This table covers 14 crystals of space group R3m that contain antimony. It shows minimum optical phonon frequency, volume per atom and maximum zone-centre phonon frequency without LO shift. These were computed with PBE, using VASP. The mean atomic mass does not depend on the method. It follows from the formula.

| crystal | mean atomic mass (u) | min. optical phonon at Γ (cm⁻¹) | volume per atom (Å³) | max. phonon at Γ, no LO shift (cm⁻¹) |
|---|---|---|---|---|
| SnSb7 | 121.38 | 39.3 | 31.620 | 142.69 |
| Sb7As | 115.91 | 44.3 | 30.963 | 170.70 |
| Ga5BiSb4 | 104.46 | 27.9 | 30.695 | 209.77 |
| Zr2Co2SbAs | 82.83 | 129.7 | 17.760 | 254.94 |
| GaAlSb2 | 85.06 | 45.5 | 30.142 | 307.26 |
| Tl3SbS3 | 118.73 | 27.9 | 30.351 | 308.64 |
| Al3InSb4 | 85.35 | 34.2 | 31.713 | 312.23 |
| Al2Ga3Sb5 | 87.19 | 32.4 | 30.117 | 314.37 |
| AlSbAs2 | 74.65 | 36.7 | 29.693 | 369.07 |
| Al2SbP | 51.67 | 74.5 | 25.267 | 404.42 |
| Al4Sb2AsP | 57.17 | 43.7 | 26.052 | 407.75 |
| AlBSbP | 47.63 | 99.4 | 19.844 | 659.48 |
| InBSbP | 69.59 | 64.7 | 22.345 | 664.67 |
| GaBSbP | 58.32 | 84.7 | 19.676 | 671.93 |

As a rule, a higher minimum optical phonon frequency comes with a smaller volume per atom. The rule is not strict. The tendency does not hold for Sb7As and Al2Ga3Sb5. The minimum optical phonon frequency is 44.3 cm⁻¹ for Sb7As and 32.4 cm⁻¹ for Al2Ga3Sb5. The volume per atom is 30.963 Å³ for Sb7As and 30.117 Å³ for Al2Ga3Sb5, so larger for Sb7As. 3 crystals here contain boron. Their mean minimum optical phonon frequency is 82.9 cm⁻¹. For the others, it is 48.7 cm⁻¹. Going down a group gives this series: AlBSbP 99.4 cm⁻¹, GaBSbP 84.7 cm⁻¹, InBSbP 64.7 cm⁻¹. Each step decreases the minimum optical phonon frequency.